What follows is a table of shear modulus and Debye temperature for 8 crystals of space group C2/m, computed with the unnamed plane-wave code at the PBEsol level.

```
crystal,shear modulus (GPa),elastic Debye temperature (K)
NaLiAl2O4,100.5,856.74
Si4C,71.3,686.35
Y3Sc2InN6,118.5,628.03
Co3Ni2Si10,82.6,578.50
Ti3TaMn4,90.4,457.14
Si3Sn,47.6,418.70
YS2,30.3,334.61
Cs2InCuO2,5.1,115.52
```

The shear moduli and Debye temperatures in the table broadly rise together, so that a crystal with a higher shear modulus usually also has a higher Debye temperature. An example that runs the other way is Ti3TaMn4, whose shear modulus of 90.4 GPa is higher than the 71.3 GPa of Si4C, while its Debye temperature, 457.14 K, is lower than the 686.35 K found for Si4C. The shear modulus ranges from 5.1 GPa for Cs2InCuO2 up to 118.5 GPa for Y3Sc2InN6.

Not every crystal here is known to be makeable, since calculations of this kind do not settle that question, and some exist only on paper.